For 13 crystals of space group I-4 that contain oxygen, the table gives the Debye temperature and elastic constant C33 as obtained from PBEsol calculations carried out with VASP. Unlike the other columns, the mean atomic mass needs no calculation. It is fixed by the formula alone.

```json
[
  {"crystal": "ScAsO4", "elastic Debye temperature (K)": 215.2, "mean atomic mass (u)": 31, "C33 (GPa)": 26.6},
  {"crystal": "MgSO4", "elastic Debye temperature (K)": 255.7, "mean atomic mass (u)": 20, "C33 (GPa)": 22.2},
  {"crystal": "BaSrW2O8", "elastic Debye temperature (K)": 279.7, "mean atomic mass (u)": 60, "C33 (GPa)": 90.6},
  {"crystal": "Ga2CdO4", "elastic Debye temperature (K)": 306.0, "mean atomic mass (u)": 45, "C33 (GPa)": 78.5},
  {"crystal": "ZrHfTiSiO8", "elastic Debye temperature (K)": 402.1, "mean atomic mass (u)": 39, "C33 (GPa)": 343.7},
  {"crystal": "YV2InO8", "elastic Debye temperature (K)": 455.6, "mean atomic mass (u)": 36, "C33 (GPa)": 205.2},
  {"crystal": "LiAlGeO4", "elastic Debye temperature (K)": 462.4, "mean atomic mass (u)": 24, "C33 (GPa)": 107.9},
  {"crystal": "SiGeSn2O8", "elastic Debye temperature (K)": 466.0, "mean atomic mass (u)": 39, "C33 (GPa)": 221.1},
  {"crystal": "GeCO4", "elastic Debye temperature (K)": 475.4, "mean atomic mass (u)": 25, "C33 (GPa)": 101.3},
  {"crystal": "Hf2SiGeO8", "elastic Debye temperature (K)": 552.3, "mean atomic mass (u)": 49, "C33 (GPa)": 356.3},
  {"crystal": "ZrHfSiGeO8", "elastic Debye temperature (K)": 590.2, "mean atomic mass (u)": 42, "C33 (GPa)": 344.6},
  {"crystal": "YTaSi2O8", "elastic Debye temperature (K)": 629.8, "mean atomic mass (u)": 38, "C33 (GPa)": 317.6},
  {"crystal": "BPO4", "elastic Debye temperature (K)": 688.3, "mean atomic mass (u)": 18, "C33 (GPa)": 158.8}
]
```

The elastic constant C33 ranges from 22.2 GPa for MgSO4 to 356.3 GPa for Hf2SiGeO8. The elastic constant C33 and the Debye temperature go roughly hand in hand: a higher elastic constant C33 usually comes with a higher Debye temperature. The trend does not hold for ZrHfTiSiO8 and GeCO4. With 343.7 GPa, ZrHfTiSiO8 has the higher elastic constant C33 (against 101.3 GPa for GeCO4), but its Debye temperature is lower: 402.1 K against 475.4 K. One more exception involves Hf2SiGeO8 and BPO4. If we compare the two, the elastic constant C33 of Hf2SiGeO8 is higher, 356.3 GPa against 158.8 GPa. Its Debye temperature, however, is lower: 552.3 K for Hf2SiGeO8 and 688.3 K for BPO4. Averaged over the 5 crystals that contain silicon, the elastic constant C33 is 316.7 GPa. For the remaining crystals the mean is 98.9 GPa.